Calculations with PET-OMat-S in UPET 0.3.1 provided the surface energy and mean nearest-neighbour distance of 14 films with (100) faces that contain germanium, which are listed in the table below.

```
crystal          crystal structure   film  surface energy (J/m²)  mean nearest-neighbour distance (Å)
Ge3SnPb2(100)                I-4m2  4.5 Å                   0.46                                 2.74
ScVGe2(100)                 Pmn2_1  3.7 Å                   1.20                                 2.60
GeC3(100)                     Imm2  4.2 Å                   0.99                                 1.56
Sc2GeTe4(100)                I-4m2  5.8 Å                   0.13                                 2.79
MgNi2AgGe2(100)             Pmn2_1  4.0 Å                   0.92                                 2.43
Pd2SiGe(100)                Pmn2_1  5.2 Å                   1.04                                 2.43
Si2Ge2SnC(100)                Imm2  7.5 Å                   1.03                                 2.10
TiMoSi3Ge(100)                  C2  6.2 Å                   1.77                                 2.53
PtGe(100)                     Pnma  5.8 Å                   1.10                                 2.49
YTiGe(100)                  P4/nmm  6.0 Å                   1.49                                 2.77
Mn2FeGe(100)                  Ama2  6.2 Å                   1.64                                 2.51
ZrTiSi3Ge(100)                  C2  8.7 Å                   1.42                                 2.54
MoGe2(100)                    Pnma  6.3 Å                   1.45                                 2.60
NiPdGe2(100)                Pmn2_1  3.6 Å                   0.92                                 2.45
```

Knowing the surface energy of a crystal in this table gives no clear indication of its mean nearest-neighbour distance. With 2.79 Å, the mean nearest-neighbour distance of Sc2GeTe4(100) is the largest in the table. That of GeC3(100), 1.56 Å, is the smallest.